### Calculated Fermi velocity and density of states near the Fermi level for crystals of four elements

This table holds calculated Fermi velocity and density of states near the Fermi level for 11 crystals of four elements. The method is r2SCAN, and the program is VASP 6.6.1. The geometries come from an earlier relaxation with LDA, not from the method used for the values.

```
crystal   structure  mean Fermi velocity (×10⁵ m/s)  DOS within 0.2 eV of the Fermi level (states/eV per atom)
GaBSbAs         R3m                            9.50                                                        0.3
InCoCuPd      F-43m                            7.41                                                        0.5
TiVCN           R3m                            4.61                                                        0.4
FeCoNiPt       P4mm                            3.90                                                        0.7
HfMoCN         P3m1                            3.71                                                        0.3
HfMoPC         P3m1                            3.36                                                        0.4
TaMnAlNi      F-43m                            3.11                                                        0.7
TaMnAlPt      F-43m                            2.65                                                        0.6
BaSiCO         P3m1                            2.44                                                        0.8
TaMnAlRu      F-43m                            2.29                                                        0.7
SrSiCO         P3m1                            1.53                                                        0.9
```

Crystals with a higher density of states near the Fermi level mostly have a lower Fermi velocity. HfMoCN and InCoCuPd are one counterexample. The density of states near the Fermi level of InCoCuPd (0.5 states/eV per atom) is higher than that of HfMoCN (0.3 states/eV per atom), but the Fermi velocity of InCoCuPd (7.41 ×10⁵ m/s) is higher than that of HfMoCN (3.71 ×10⁵ m/s). The Fermi velocity ranges from 1.53 ×10⁵ m/s for SrSiCO up to 9.50 ×10⁵ m/s for GaBSbAs.